Table of mean nearest-neighbour distance, energy above the bulk and layer spacing for sheets that contain bromine

In this exercise we look at 12 sheets that contain bromine. Their mean nearest-neighbour distance, energy above the bulk and layer spacing were calculated with SevenNet-0+D3(BJ), using SevenNet 0.13.0, and are listed in the table.

```
crystal,form,mean nearest-neighbour distance (Å),energy above the bulk (J/m²),layer spacing (Å)
Bi2BrClO2,2 layers,2.59,0.38,7.8050
NaBiAsBr,3 layers,2.78,0.91,7.4283
Ti2BrN2F,2 layers,2.10,0.36,7.0262
MgGeBr6,2 layers,2.53,0.15,6.3687
ZrPbBr6,2 layers,2.70,0.18,6.3034
Mg2Br3Cl,2 layers,2.61,0.17,6.2995
ZnCdBr4,2 layers,2.67,0.18,6.2953
CdGeBr6,2 layers,2.55,0.16,6.2946
BiBr3,2 layers,2.89,0.18,6.2648
NbInP2Br2,2 layers,2.53,0.30,6.0857
IrBr3,2 layers,2.50,0.29,6.0268
CuTeBr,2 layers,2.50,0.43,5.4511
```

Of all the crystals listed, NaBiAsBr has the highest energy above the bulk (0.91 J/m²) and MgGeBr6 the lowest (0.15 J/m²). The mean nearest-neighbour distance and the energy above the bulk show no clear relation in this table.